We calculated the band gap, density and formation energy for 9 crystals of two elements with r2SCAN+D3(BJ) in VASP. The results are given in the table. Unlike the other columns, the mean atomic mass was not calculated but taken from the chemical formula.

<table>
<tr><th>crystal</th><th>band gap (eV)</th><th>mean atomic mass (u)</th><th>density (g/cm³)</th><th>formation energy (eV/atom)</th></tr>
<tr><td>HgSe (Pnma)</td><td>1.19</td><td>140</td><td>8.5</td><td>−0.2031</td></tr>
<tr><td>Sb2Te3 (Pnma)</td><td>0.62</td><td>125</td><td>6.2</td><td>−0.0987</td></tr>
<tr><td>GdP (rock salt)</td><td>0.00</td><td>94</td><td>6.7</td><td>−1.8094</td></tr>
<tr><td>AlTe (R-3m)</td><td>1.27</td><td>77</td><td>4.1</td><td>−0.4252</td></tr>
<tr><td>SiGe11 (P3m1)</td><td>0.55</td><td>69</td><td>5.1</td><td>0.0054</td></tr>
<tr><td>NaGe2 (CdI2 type)</td><td>0.00</td><td>56</td><td>4.1</td><td>−0.0696</td></tr>
<tr><td>AsS (C2/c)</td><td>1.87</td><td>53</td><td>3.6</td><td>−0.2047</td></tr>
<tr><td>NbS2 (Pa-3)</td><td>0.00</td><td>52</td><td>4.7</td><td>−0.8705</td></tr>
<tr><td>SiC (P6_3/mmc)</td><td>1.39</td><td>20</td><td>2.1</td><td>0.2051</td></tr>
</table>

At one end of the range stood HgSe, with a density of 8.5 g/cm³, the highest density in the table. At the other end stood SiC, with 2.1 g/cm³. On the whole, the mean atomic mass was higher where the density was higher. Comparing NbS2 with AlTe gave a counterexample. The density of NbS2, 4.7 g/cm³, was higher than that of AlTe, 4.1 g/cm³, whereas its mean atomic mass, 52 u, was lower than the 77 u found for AlTe. We found AlTe to be less dense than NbS2 even though its atoms were heavier. Its volume per atom was 31.33 Å³, compared with 18.52 Å³ for NbS2. Because density is the mean atomic mass divided by this volume, the larger volume of AlTe accounted for the result.